## Crystals that contain antimony: formation energy and mean nearest-neighbour distance

Below are LDA results for 17 crystals that contain antimony. The calculations were run in CP2K and give the formation energy and mean nearest-neighbour distance of each crystal.

```
crystal              formation energy (eV/atom)  mean nearest-neighbour distance (Å)
AlBSb2 (Amm2)                              0.66                                 2.37
Al2GaB3Sb6 (P3m1)                          0.29                                 2.38
B2SbAs3 (P-3m1)                            0.24                                 2.09
AlSb2As3 (P3m1)                            0.04                                 2.56
ZnSnSb2 (I-42d)                           -0.03                                 2.65
Zn2Sn2Sb3P (C2)                           -0.05                                 2.49
AlSb (Pa-3)                               -0.10                                 2.62
Ga5In3Sb8 (I-4m2)                         -0.11                                 2.67
InGe2SbTe5 (R3m)                          -0.13                                 2.89
GeBi2Sb2Te7 (P-3m1)                       -0.15                                 3.02
Sn2Sb2Te5 (R3m)                           -0.15                                 2.99
Ga2In4Sb3P3 (C2)                          -0.17                                 2.49
In2Sb2Te3Se3 (Imm2)                       -0.19                                 2.90
Ga3In2SbAs4 (R3m)                         -0.19                                 2.51
GaSbTe2Se (R3m)                           -0.20                                 2.82
BiSb3S6 (R3m)                             -0.32                                 2.71
YSbTeSe (R3m)                             -0.68                                 2.90
```

Of all crystals listed, AlBSb2 has the highest formation energy (0.66 eV/atom). YSbTeSe has the lowest formation energy (-0.68 eV/atom). The formation energy generally decreases with increasing mean nearest-neighbour distance. This holds for most, though not necessarily all, of the crystals. GeBi2Sb2Te7 and BiSb3S6 run against this trend. GeBi2Sb2Te7 has the larger mean nearest-neighbour distance (3.02 Å against 2.71 Å). Yet its formation energy is higher, at -0.15 eV/atom against -0.32 eV/atom. Splitting the table helps here. The 3 crystals that contain boron average 0.40 eV/atom in formation energy, and the rest average -0.17 eV/atom.